Calculations with r2SCAN+D3(BJ) in the unnamed code gave the distance to the site's neighbours and maximum gap near the Fermi level of the 7 gallium-doped crystals that contain selenium listed here.

| crystal | crystal structure | defect | mean distance to neighbours (Å) | max. gap near the Fermi level (eV) |
|---|---|---|---|---|
| ZnCu2SiSe4 | Pmn2_1 | Ga-doped, cell of 32 atoms | 2.395 | 1.0 |
| InSe | P6_3/mmc | Ga-doped, cell of 32 atoms | 2.524 | 0.9 |
| Bi2Se3 | R-3m | Ga-doped, cell of 35 atoms | 3.104 | 1.0 |
| ZnIn2Se4 | I-4 | Ga-doped, +0.75% biaxial strain in the (001) plane, cell of 35 atoms | 2.449 | 1.4 |
| Zn4BeTe2Se3 | Imm2 | Ga-doped, cell of 30 atoms | 2.635 | 1.3 |
| HfSn3SeS7 | R3m | Ga-doped, cell of 48 atoms | 2.511 | 0.9 |
| MoSe2 | P6_3/mmc | Ga-doped, cell of 24 atoms | 2.567 | 0.5 |

At 1.4 eV, Ga-doped ZnIn2Se4 showed the largest maximum gap near the Fermi level of the table. Ga-doped MoSe2 showed the smallest maximum gap near the Fermi level, at 0.5 eV. The maximum gap near the Fermi level showed no clear dependence on distance to the site's neighbours across the table. The mean maximum gap near the Fermi level was 1.2 eV for the 3 crystals that contain zinc, and 0.8 eV for the rest.